What follows is a table of elastic constant C12, mean nearest-neighbour distance and elastic constant C33 for 10 crystals of space group P-6m2, computed with PBEsol in VASP 6.6.1.

```
crystal   C12 (GPa)  mean nearest-neighbour distance (Å)  C33 (GPa)
NbMoN2        240.6                               2.1821        642
HfW5N6        250.0                               2.1555        560
TiTaCo6       187.9                               2.4395        482
TiNbCo6       181.3                               2.4375        477
Ti2BrN         85.8                               2.2947        297
ZrHf5          72.3                               2.9066        203
CoAg2Sn2       86.5                               2.6377        202
Fe2TeSe        57.0                               2.4540        187
Pb3Te2Se       34.1                               3.1561         83
BaAlGe         30.5                               2.8551         69
```

As a rough guide, the crystals whose elastic constant C12 is higher are mostly also the ones whose elastic constant C33 is higher. Compare HfW5N6 with NbMoN2: the elastic constant C12 is 250.0 GPa for HfW5N6 and 240.6 GPa for NbMoN2, so HfW5N6 has the higher elastic constant C12. Even so, its elastic constant C33 of 560 GPa is lower than the 642 GPa of NbMoN2. Averaged over the 3 crystals that contain nitrogen, the elastic constant C12 is 192.1 GPa. For the remaining crystals the mean is 92.8 GPa.